**Point defects in crystals that contain tellurium compared by maximum gap near the Fermi level and substitution energy**

The maximum gap near the Fermi level and substitution energy shown here were calculated for 9 point defects in crystals that contain tellurium with CP2K 2026.2 at the optB88-vdW level.

| crystal | crystal structure | defect | max. gap near the Fermi level (eV) | substitution energy (eV) |
|---|---|---|---|---|
| WMoTeSe3 | Cm | Sb-doped, cell of 24 atoms | 0.86 | 1.98 |
| WTe2 | P6_3/mmc | Bi-doped, cell of 24 atoms | 0.65 | 1.61 |
| W3MoTe2Se6 | Pmm2 | Sb-doped, cell of 24 atoms | 0.58 | 1.24 |
| Cs2TeI6 | Fm-3m | Se-doped, cell of 36 atoms | 0.80 | 0.68 |
| Sb2TeSe2 | R3m | S-doped, cell of 35 atoms | 0.36 | −0.16 |
| Bi2Te3 | R-3m | S-doped, cell of 35 atoms | 0.46 | −0.21 |
| SnSb2Te4 | R-3m | I-doped, cell of 28 atoms | 0.22 | −0.23 |
| WTeS | P-3m1 | As-doped, −2.25% biaxial strain in the (0001) plane, cell of 24 atoms | 0.27 | −0.29 |
| As2Te3 | P-1 | Bi-doped, cell of 50 atoms | 0.48 | −0.47 |

Maximum gap near the Fermi level and substitution energy mostly change together, with larger maximum gaps near the Fermi level going along with higher substitution energies. The trend does not always hold. Bi-doped As2Te3 has a larger maximum gap near the Fermi level than S-doped Sb2TeSe2 (0.48 eV against 0.36 eV), yet its substitution energy is lower: −0.47 eV compared with −0.16 eV. All defects are treated as neutral. Their energies refer to exchange of atoms with the pure elements.